Change in volume per atom, distance to the site's neighbours and substitution energy of lead-doped crystals

The table below lists the change in volume per atom, distance to the site's neighbours and substitution energy of 17 lead-doped crystals, calculated with r2SCAN in the unnamed plane-wave code.

| crystal | crystal structure | defect | change in volume (%) | mean distance to neighbours (Å) | substitution energy (eV) |
|---|---|---|---|---|---|
| Ti4O5 | I4/m | Pb-doped, cell of 36 atoms | 5.4 | 2.4051 | 6.39 |
| GaPt5P | P4/mmm | Pb-doped, cell of 28 atoms | 2.2 | 2.8861 | 1.75 |
| AlCo | CsCl type | Pb-doped, cell of 32 atoms | 3.1 | 2.5373 | 4.12 |
| Ti3In | P6_3/mmc | Pb-doped, cell of 24 atoms | 0.4 | 2.9671 | 0.20 |
| Mg2InAgTe4 | I-42m | Pb-doped, cell of 40 atoms | 1.1 | 3.0080 | 1.12 |
| BaCaTi2O6 | Amm2 | Pb-doped, cell of 40 atoms | −0.5 | 2.8356 | 4.35 |
| Al4Ga2Sb5As | P3m1 | Pb-doped, cell of 48 atoms | 1.6 | 2.9061 | 1.46 |
| Y5Si3 | P6_3/mcm | Pb-doped, cell of 32 atoms | 1.5 | 3.2882 | 0.34 |
| Ni2Pt2SiGe3 | Pm | Pb-doped, cell of 32 atoms | 3.9 | 2.8331 | 4.52 |
| AlGa5N6 | P3m1 | Pb-doped, cell of 48 atoms | 2.5 | 2.2051 | 4.93 |
| Ti2AlN | P6_3/mmc | Pb-doped, cell of 32 atoms | 3.4 | 2.6906 | 5.13 |
| InAgS2 | Fdd2 | Pb-doped, −1% biaxial strain in the (110) plane, cell of 32 atoms | 3.0 | 2.8108 | 1.11 |
| Mg2AgPd | P4/mmm | Pb-doped, cell of 32 atoms | 2.1 | 3.1038 | 0.32 |
| Al2In3SbAs4 | Cm | Pb-doped, cell of 30 atoms | 1.7 | 2.7871 | 1.41 |
| Li2MgBi | P4/mmm | Pb-doped, cell of 32 atoms | −0.1 | 3.0886 | 0.70 |
| Sc2O3 | C2/m | Pb-doped, cell of 30 atoms | 3.2 | 2.3156 | 8.55 |
| AlGaB4N6 | Cm | Pb-doped, cell of 72 atoms | 3.2 | 2.0953 | 10.47 |

As a rule, though not without exceptions, a higher substitution energy is accompanied by a larger change in volume per atom. A counterexample is provided by Pb-doped BaCaTi2O6 and Pb-doped Mg2AgPd. The former has the higher substitution energy, 4.35 eV as opposed to 0.32 eV, but the smaller change in volume per atom, −0.5 % as opposed to 2.1 %. The crystals Pb-doped Ti4O5 and Pb-doped BaCaTi2O6 mark the two ends of the range in change in volume per atom, with 5.4 % and −0.5 %, respectively. Each defect is taken as neutral. The energies assume that atoms are exchanged with the pure elements.